The table below gathers 9 crystals that contain oxygen and gives their Poisson's ratio and minimum optical phonon frequency, all calculated with MACE-MPA-0+D3(BJ) in MACE 0.3.16.

```
crystal              Poisson's ratio  min. optical phonon at Γ (cm⁻¹)
Ge2CO2 (I-4m2)                0.2542                           166.37
Ga8GeSnO16 (P-1)              0.2992                           100.14
LiScNbAlO6 (Pm)               0.2877                            70.09
Ba3Zr2SnO9 (P4/mmm)           0.2554                            69.22
BaCaTi2O6 (P4mm)              0.3145                            66.22
ZnSn3O4 (Amm2)                0.3192                            54.66
YGaO3 (C2/m)                  0.3221                            50.60
Rb3AuO2 (R-3c)                0.3495                            40.51
Al2SiGeO7 (Cm)                0.2984                            22.49
```

Al2SiGeO7 has the lowest minimum optical phonon frequency in the table (22.49 cm⁻¹), and Ge2CO2 the highest (166.37 cm⁻¹). The Poisson's ratio and the minimum optical phonon frequency tend to pull in opposite directions: where the Poisson's ratio is higher, the minimum optical phonon frequency is usually lower. The comparison between ZnSn3O4 and Al2SiGeO7 breaks the pattern. The Poisson's ratio is 0.3192 for ZnSn3O4 and 0.2984 for Al2SiGeO7, but the minimum optical phonon frequency of ZnSn3O4, 54.66 cm⁻¹, is higher than the 22.49 cm⁻¹ found for Al2SiGeO7. Likewise, the Poisson's ratio of Ga8GeSnO16 is higher than that of Ba3Zr2SnO9, 0.2992 against 0.2554, and still its minimum optical phonon frequency is higher, with 100.14 cm⁻¹ for Ga8GeSnO16 compared with 69.22 cm⁻¹ for Ba3Zr2SnO9. Taken as a group, the 3 crystals that contain germanium reach an average minimum optical phonon frequency of 96.33 cm⁻¹, whereas the rest average 58.55 cm⁻¹. It is worth keeping in mind that such calculations do not reveal whether every one of these crystals can be synthesised. Some are known only as theoretical structures.